Calculated minimum direct gap, mean nearest-neighbour distance, formation energy and effective electron mass for crystals that contain tantalum

The table below lists the minimum direct gap, mean nearest-neighbour distance, formation energy and effective electron mass of 8 crystals that contain tantalum, all calculated with PBE in VASP.

<table>
<tr><th>crystal</th><th>minimum direct gap (eV)</th><th>mean nearest-neighbour distance (Å)</th><th>formation energy (eV/atom)</th><th>electron mass (mₑ)</th></tr>
<tr><td>Sc3TaO7 (C222_1)</td><td>3.49</td><td>2.0293</td><td>-3.271</td><td>1.49</td></tr>
<tr><td>LiTaN2 (R-3m)</td><td>1.88</td><td>1.9288</td><td>-0.885</td><td>0.68</td></tr>
<tr><td>Sr2TaBiO6 (I4/m)</td><td>2.71</td><td>2.1619</td><td>-2.532</td><td>0.59</td></tr>
<tr><td>Li2TaPO6 (P4/m)</td><td>2.69</td><td>1.8868</td><td>-2.165</td><td>0.51</td></tr>
<tr><td>NaLiTa2O6 (Amm2)</td><td>2.90</td><td>1.9852</td><td>-2.642</td><td>0.49</td></tr>
<tr><td>Ta2Sn2Pb4O13 (Imm2)</td><td>1.87</td><td>2.0861</td><td>-1.962</td><td>0.35</td></tr>
<tr><td>TaInSn2O6 (P4/mmm)</td><td>1.80</td><td>2.1655</td><td>-1.683</td><td>0.26</td></tr>
<tr><td>TaSbN2O (Fmmm)</td><td>0.43</td><td>2.0770</td><td>-0.762</td><td>0.22</td></tr>
</table>

Of all the crystals listed, TaSbN2O has the highest formation energy and Sc3TaO7 the lowest formation energy: -0.762 eV/atom and -3.271 eV/atom, respectively. Crystals with a higher formation energy mostly have a smaller minimum direct gap, though not in every case. It doesn't hold for LiTaN2 and Ta2Sn2Pb4O13. With -0.885 eV/atom against -1.962 eV/atom, LiTaN2 has the higher formation energy of the two, yet its minimum direct gap (1.88 eV) is larger than that of Ta2Sn2Pb4O13 (1.87 eV).

Keep in mind that calculations like these don't tell you whether all of these crystals can actually be made. Some of them exist only on paper.